We calculated the lattice parameter a and Fermi velocity of 10 crystals of space group P4/mmm with revPBE, using VASP, and collected the results in this table. Unlike the other columns, the mean atomic mass is simply worked out from each formula.

```
crystal  a (Å)  mean atomic mass (u)  mean Fermi velocity (×10⁵ m/s)
ZrNbN2   3.199                 53.04                             8.3
GaAuRe2  3.047                159.78                             4.4
GaFe2Au  2.772                 94.60                             2.8
NbRh     2.882                 97.91                             5.8
TaCo2Ir  3.775                122.76                             3.0
NbRu     3.081                 96.99                             4.4
VIr      2.764                121.58                             4.3
NbIr     2.889                142.56                             6.0
GaAuRu2  3.049                117.21                             3.1
GaAuMo2  2.765                114.65                             3.9
```

The highest Fermi velocity in the table belongs to ZrNbN2, at 8.3 ×10⁵ m/s, and the lowest Fermi velocity belongs to GaFe2Au, at 2.8 ×10⁵ m/s. For this set, the lattice parameter a and the Fermi velocity look largely unrelated. The 4 crystals that contain niobium have a mean Fermi velocity of 6.1 ×10⁵ m/s, the others one of 3.6 ×10⁵ m/s.